Crystals of space group P-6m2 that contain nitrogen and their formation energy and density

For 10 crystals of space group P-6m2 that contain nitrogen, the table gives formation energy and density. The values come from r2SCAN calculations run in the unnamed plane-wave code.

| crystal | formation energy (eV/atom) | density (g/cm³) |
|---|---|---|
| HfNb2WN4 | -1.09 | 11.691 |
| Hf2Ta3NbN6 | -1.43 | 13.666 |
| Al4PS3N | -0.47 | 2.729 |
| ZrNbN2 | -1.57 | 7.797 |
| Zr5C2N3 | -1.07 | 6.765 |
| Ta2WCN2 | -0.75 | 15.038 |
| Ta2NbN3 | -1.34 | 12.731 |
| Ti2Ta3NbN6 | -1.46 | 11.008 |
| Zr2Ta3NbN6 | -1.45 | 11.330 |
| Nb5MoN6 | -1.12 | 8.452 |

Sorting the table by formation energy leaves the density without any clear pattern.